# Table of density and volume per atom for elemental crystals

I calculated the density and volume per atom of 13 elemental crystals with PBEsol+rVV10 in Quantum ESPRESSO, and the table below lists the results.

```
crystal        density (g/cm³)  volume per atom (Å³)
Ir (fcc)                  23.1                  13.8
Ir (hcp)                  23.0                  13.9
Pt (fcc)                  22.1                  14.6
Pt (bcc)                  21.9                  14.8
Pb (fcc)                  12.1                  28.4
Co (hcp)                   9.6                  10.2
Cu (Cmcm)                  9.2                  11.5
Nb (bcc)                   8.9                  17.2
Sb (fcc)                   8.0                  25.2
Ga (I4/mmm)                6.8                  17.0
Al (fcc)                   2.8                  16.2
Na (bcc)                   1.1                  34.9
Na (P6_3/mmc)              1.1                  35.0
```

I see a tendency for the density to be lower where the volume per atom is larger. Compare Pb and Al. The volume per atom of Pb is larger (28.4 Å³ against 16.2 Å³), and still its density is higher (12.1 g/cm³ against 2.8 g/cm³). Why is Pb denser than Al despite the larger volume per atom? Its mean atomic mass is higher: 207.20 u compared with 26.98 u. That accounts for it. The volume per atom runs from 10.2 Å³ for Co up to 35.0 Å³ for Na (P6_3/mmc).